This entry records the density, longitudinal speed of sound and shear modulus of 13 crystals of space group P4/mmm that contain tellurium. The values came from PET-MAD-S 1.6 calculations run in UPET.

```
crystal     density (g/cm³)  longitudinal speed of sound (km/s)  shear modulus (GPa)
Sn2TeSe                6.13                                3.45                   23
Li3TlTeSe2             4.54                                3.54                   18
ZnSnTeSe               6.37                                3.79                   29
Ca2TeSe                4.04                                4.58                   31
Te                     6.53                                3.02                    9
GeSnTeSe               6.05                                3.74                   28
CaSnTe2                5.31                                3.74                   25
HgPbTe2                8.60                                2.77                   18
CdSnTeSe               6.57                                3.59                   26
HgSnTeS                7.36                                3.29                   22
HgSnTeSe               7.83                                3.18                   22
GeSnTeS                5.50                                4.08                   30
RbCu4Te3               6.29                                2.83                    9
```

The highest density in the table was found for HgPbTe2, at 8.60 g/cm³. The lowest density was that of Ca2TeSe, at 4.04 g/cm³. The table showed a tendency for the longitudinal speed of sound to be lower in crystals whose density was higher. ZnSnTeSe and Li3TlTeSe2 were one exception. Although ZnSnTeSe had the higher density (6.37 g/cm³, against 4.54 g/cm³ for Li3TlTeSe2), its longitudinal speed of sound of 3.79 km/s was higher than the 3.54 km/s of Li3TlTeSe2. Down the group, step by step, the density went up without exception: ZnSnTeSe 6.37 g/cm³, CdSnTeSe 6.57 g/cm³, HgSnTeSe 7.83 g/cm³. ZnSnTeSe and RbCu4Te3 had nearly the same density (6.37 g/cm³ and 6.29 g/cm³) but clearly different values of longitudinal speed of sound (3.79 km/s and 2.83 km/s). Averaged over the 3 crystals that contain mercury, the density was 7.93 g/cm³, against 5.73 g/cm³ for the rest.